### Films with (001) faces: calculated ionisation energy, electron affinity and band gap

The table below lists the calculated ionisation energy, electron affinity and band gap of 10 films with (001) faces. All values were obtained with HSEsol in VASP. All structures had previously been relaxed with PBEsol, a different method from the one used for the properties.

| crystal | crystal structure | film | ionisation energy (eV) | electron affinity (eV) | band gap (eV) |
|---|---|---|---|---|---|
| RhAsTe(001) | P2_13 | 6.2 Å | 5.22 | 4.5 | 0.77 |
| SiGe(001) | Pmma | 22.2 Å, H-capped | 4.92 | 3.6 | 1.28 |
| SnSO(001) | P2_13 | 11.5 Å | 7.01 | 5.1 | 1.95 |
| ZnO(001) | rock salt | 10.7 Å | 6.22 | 3.8 | 2.39 |
| BaH2(001) | Pnma | 3.9 Å | 4.41 | 1.1 | 3.32 |
| SnF2(001) | P2_12_12_1 | 12.3 Å | 6.39 | 2.0 | 4.39 |
| HfTiO4(001) | P2/c | 5.0 Å | 7.12 | 2.7 | 4.46 |
| PbF2(001) | P2_12_12_1 | 8.0 Å | 7.43 | 1.7 | 5.71 |
| BeO(001) | P4_2/mnm | 4.0 Å | 7.97 | 1.6 | 6.36 |
| LiCl(001) | rock salt | 5.1 Å | 8.12 | 1.1 | 7.02 |

The highest ionisation energy in the table belongs to LiCl(001) (8.12 eV), and the lowest belongs to BaH2(001) (4.41 eV). The ionisation energy and the band gap largely move together, so a higher ionisation energy mostly comes with a larger band gap. Compare RhAsTe(001) with BaH2(001). The ionisation energy is higher for RhAsTe(001) (5.22 eV against 4.41 eV), but the band gap of RhAsTe(001) is smaller (0.77 eV against 3.32 eV). With an almost equal ionisation energy, 7.01 eV for SnSO(001) and 7.12 eV for HfTiO4(001), the two crystals still differ clearly in their band gap: 1.95 eV against 4.46 eV.